Overview of crystals that contain hafnium with calculated formation energy and volume per atom

The table lists the formation energy and volume per atom of 11 crystals that contain hafnium, calculated with PBEsol in Quantum ESPRESSO 7.5. The calculations do not produce the mean atomic mass. It comes directly from the chemical formula.

```
crystal      structure  mean atomic mass (u)  formation energy (eV/atom)  volume per atom (Å³)
Hf3Nb2Mo3N8         Pm                  70.1                      -1.114                10.681
HfTiO4              Pc                  48.4                      -3.379                10.733
HfSi5C6           P3m1                  32.6                      -0.147                11.208
Hf2TiNb2C5        I4mm                  65.1                      -0.839                11.290
BaHfGe2O7         Imma                  52.1                      -2.373                11.673
HfCd2SnO6           R3                  61.8                      -2.041                12.511
KHf2BiO6        P4/mmm                  70.1                      -2.679                13.562
Hf2CS         P6_3/mmc                 100.3                      -1.462                14.476
Zr2Hf4CS5           Cm                  89.1                      -1.431                16.250
Hf4Sn2CN         P-3m1                 122.2                      -1.022                16.629
Hf2P2S           P-3m1                  90.2                      -0.889                17.836
```

Of all entries, Hf2P2S reaches the largest volume per atom (17.836 Å³), while Hf3Nb2Mo3N8 shows the smallest (10.681 Å³). Ranking the crystals by mean atomic mass and by volume per atom gives broadly similar orders, with a higher mean atomic mass usually meaning a larger volume per atom. Hf3Nb2Mo3N8 departs from this tendency: its mean atomic mass is higher than that of BaHfGe2O7 (70.1 u against 52.1 u), yet its volume per atom is smaller (10.681 Å³ against 11.673 Å³). For the 3 crystals that contain sulfur, the mean volume per atom comes to 16.187 Å³. The remaining crystals average 12.286 Å³.